## Computed elastic constant C11, Debye temperature and Poisson's ratio of crystals that contain arsenic

The data set covers 10 crystals that contain arsenic. For each crystal it gives elastic constant C11, Debye temperature and Poisson's ratio, calculated with PBEsol using GPAW.

```
crystal   structure  C11 (GPa)  elastic Debye temperature (K)  Poisson's ratio
NaTiAs       P4/nmm         69                          272.0            0.310
In4SbAs3      P-43m         74                          222.6            0.302
In3SbAs2      I-4m2         89                          221.1            0.297
In3AsP2       I-4m2        112                          274.8            0.294
Al2SbAs       P-4m2        113                          323.2            0.272
Ga3InAs4      P-4m2        119                          297.1            0.265
Al3SbAs2      I-4m2        119                          339.1            0.272
In3AsP2      I4/mmm        131                          291.8            0.301
YAlAs2       P4/mmm        144                          331.3            0.285
HgAs2O6       P-31m        302                          365.5            0.361
```

A higher Debye temperature tends to go with a higher elastic constant C11. NaTiAs and In3SbAs2 run against this tendency. The Debye temperature of NaTiAs is higher, at 272.0 K against 221.1 K. Yet its elastic constant C11 is lower, at 69 GPa against 89 GPa. Al2SbAs and In3AsP2 (I4/mmm) are a further exception. Al2SbAs has the higher Debye temperature, at 323.2 K against 291.8 K. Its elastic constant C11 is still lower, at 113 GPa against 131 GPa. The Debye temperature ranges from 221.1 K for In3SbAs2 to 365.5 K for HgAs2O6. For the 5 crystals that contain indium, the Debye temperature averages 261.5 K. For all others it averages 326.2 K.